Net spin moments per atom for a set of crystals of space group P6_3/mmc

For this part of the work we calculated the net spin moments per atom of 7 crystals of space group P6_3/mmc, using LAK as implemented in VASP, and the results are collected in the table below. Before these calculations, the crystal structures had been relaxed with PBE. No calculation stands behind the mean atomic mass, which we obtained from the formula of each crystal.

```
crystal   net moment per atom (μB)  mean atomic mass (u)
TiZn2                        0.453                  59.5
In2Cu2O5                     0.222                  48.5
FeSi                         1.096                  42.0
Zr2Fe3Ge                     0.789                  70.4
Fe2Mo                        1.792                  69.2
TiCd2                        0.516                  90.9
GaRu3                        0.709                  93.2
```

Of all the entries, Fe2Mo shows the largest net spin moment per atom, namely 1.792 μB, and In2Cu2O5 the smallest, namely 0.222 μB. We see no clear relation between the net spin moment per atom and the mean atomic mass in this table. Taking the mean net spin moment per atom separately, we obtain 1.226 μB for the 3 crystals that contain iron and 0.475 μB for all others.